How crystals of space group Pc compare in lattice parameter a and Poisson's ratio

Here are 6 crystals of space group Pc with their lattice parameter a and Poisson's ratio. Every value comes from a PBE calculation run in VASP.

| crystal | a (Å) | Poisson's ratio |
|---|---|---|
| TaNbN2 | 4.12 | 0.2017 |
| TaNbAsP | 4.82 | 0.2554 |
| Ta2AsP | 4.81 | 0.2568 |
| HfTiS4 | 5.97 | 0.2752 |
| HfGeO4 | 4.88 | 0.3059 |
| HfVO4 | 4.91 | 0.3125 |

HfVO4 has the highest Poisson's ratio in the table, at 0.3125, and TaNbN2 the lowest, at 0.2017. Here Poisson's ratio and lattice parameter a go hand in hand. Where the Poisson's ratio is higher, the lattice parameter a is usually larger too. Ta2AsP and TaNbAsP go against this trend. Ta2AsP has the higher Poisson's ratio (0.2568 against 0.2554), yet its lattice parameter a is smaller, at 4.81 Å against 4.82 Å. On average, the Poisson's ratio is 0.2380 for the 3 crystals that contain tantalum and 0.2979 for the others.